# Crystals of space group P4/nmm compared by maximum zone-centre phonon frequency without LO shift and band gap

For 8 crystals of space group P4/nmm, the table gives maximum zone-centre phonon frequency without LO shift and band gap. Everything in it was computed with r2SCAN+rVV10 in the unnamed plane-wave code.

| crystal | max. phonon at Γ, no LO shift (cm⁻¹) | band gap (eV) |
|---|---|---|
| PbSe | 112 | 0.458 |
| PbS | 175 | 0.844 |
| NaAuSe | 180 | 0.000 |
| TiAg | 307 | 0.000 |
| PbO | 421 | 1.492 |
| FeS | 424 | 0.000 |
| SnO | 480 | 0.000 |
| ZnSnO2 | 560 | 1.454 |

In this set, knowing the band gap doesn't tell you much about the maximum zone-centre phonon frequency without LO shift. Averaged over the 3 crystals that contain oxygen, the band gap is 0.982 eV, compared with 0.260 eV for the others.